### Crystals that contain magnesium: mean nearest-neighbour distance, birefringence and minimum direct gap

This table lists the mean nearest-neighbour distance, birefringence and minimum direct gap of 7 crystals that contain magnesium. We calculate all values with AM05 in VASP 6.6.1.

```
crystal     structure  mean nearest-neighbour distance (Å)  birefringence, extraordinary less ordinary index  minimum direct gap (eV)
Mg3ZnTe4        P-43m                                2.713                                             0.000                     1.89
MgTe         wurtzite                                2.799                                             0.026                     2.44
MgTiO3           P4mm                                1.875                                            -0.068                     3.16
MgS       zinc blende                                2.454                                             0.000                     3.44
MgS         NiAs type                                2.599                                             0.004                     3.54
MgS         rock salt                                2.593                                             0.000                     3.73
K2MgH4         I4/mmm                                2.234                                            -0.036                     3.77
```

The birefringence ranges from -0.068 for MgTiO3 to 0.026 for MgTe. As a rule, though not without exceptions, the mean nearest-neighbour distance is larger where the birefringence is higher. MgS (NiAs type) and Mg3ZnTe4 run against this tendency: MgS (NiAs type) has the higher birefringence (0.004 against 0.000), yet its mean nearest-neighbour distance is smaller (2.599 Å against 2.713 Å).